The table lists the band gaps of 10 crystals that contain yttrium, calculated with LDA in CP2K. The crystal structures were relaxed beforehand with HSE06, a different method from the one used for these values. The mean atomic mass follows from the chemical formula alone and did not need any calculation.

| crystal | structure | mean atomic mass (u) | band gap (eV) |
|---|---|---|---|
| Y3Sc2GaN6 | C2/m | 42.53 | 0.3 |
| YBi3Se2O4 | Amm2 | 93.78 | 1.1 |
| YS2 | C2/m | 51.01 | 1.7 |
| Y2SeO2 | I4/mmm | 57.76 | 2.0 |
| Y2ZnNiO6 | R-3 | 39.79 | 1.3 |
| Y3Sc2InN6 | C2/m | 46.29 | 0.6 |
| Y3BiSe2O4 | Amm2 | 69.76 | 1.5 |
| Y3Sc2AlN6 | C2/m | 38.97 | 0.1 |
| YScO3 | Pmn2_1 | 36.37 | 2.0 |
| YBiSeO2 | Cmcm | 81.77 | 1.3 |

For Y3Sc2AlN6 0.1 eV, Y3Sc2GaN6 0.3 eV, Y3Sc2InN6 0.6 eV, where a single element moves down its group, the band gap rises every time. Sorting by band gap does not bring the mean atomic mass into any recognisable order for this set. A mean band gap of 0.3 eV is found for the 3 crystals that contain nitrogen, and one of 1.6 eV for the others.